## Minimum direct gap, ionisation energy and electron affinity of films that contain indium

The minimum direct gap, ionisation energy and electron affinity in this table come from PBE+D3(BJ) calculations in CP2K and cover 13 films that contain indium. All structures come from an earlier relaxation with PBEsol.

| crystal | crystal structure | film | minimum direct gap (eV) | ionisation energy (eV) | electron affinity (eV) |
|---|---|---|---|---|---|
| In2PN(11-20) | P3m1 | 3.8 Å | 1.73 | 5.358 | 3.749 |
| Al2GaInO6(10-10) | P-3m1 | 5.5 Å | 1.73 | 6.416 | 4.686 |
| Ga4InSbAs4(11-20) | R3m | 4.1 Å | 1.67 | 4.961 | 3.526 |
| GaInO3(0001) | R-3 | 4.7 Å | 1.45 | 5.339 | 3.944 |
| AlInP2(010) | Cm | 6.0 Å | 1.29 | 5.628 | 4.359 |
| In5As2P3(100) | I-4m2 | 8.4 Å | 1.11 | 5.125 | 4.015 |
| InTe(010) | C2/m | 4.5 Å | 0.98 | 5.090 | 4.305 |
| Ga2InAs3(100) | Imm2 | 6.1 Å | 0.80 | 4.901 | 4.608 |
| In2AsN(11-20) | P3m1 | 5.8 Å | 0.63 | 4.924 | 4.563 |
| In2SbP(11-20) | R3m | 6.6 Å | 0.57 | 4.823 | 4.528 |
| AlInAg2Se4(100) | I-4 | 15.0 Å | 0.53 | 5.737 | 5.334 |
| AlInB2Sb4(010) | Cm | 8.1 Å | 0.47 | 4.653 | 4.271 |
| GaInP2(110) | Pmn2_1 | 3.6 Å | 0.43 | 4.694 | 4.329 |

The highest ionisation energy in the table belongs to Al2GaInO6(10-10) (6.416 eV), the lowest to AlInB2Sb4(010) (4.653 eV). Sorting by minimum direct gap puts the crystals roughly, but not exactly, in order of rising ionisation energy. One exception is Ga4InSbAs4(11-20): its minimum direct gap is larger than that of AlInAg2Se4(100) (1.67 eV against 0.53 eV), yet its ionisation energy is lower (4.961 eV against 5.737 eV). Averaged over the 4 crystals that contain aluminium, the ionisation energy is 5.609 eV, against 5.024 eV for the rest.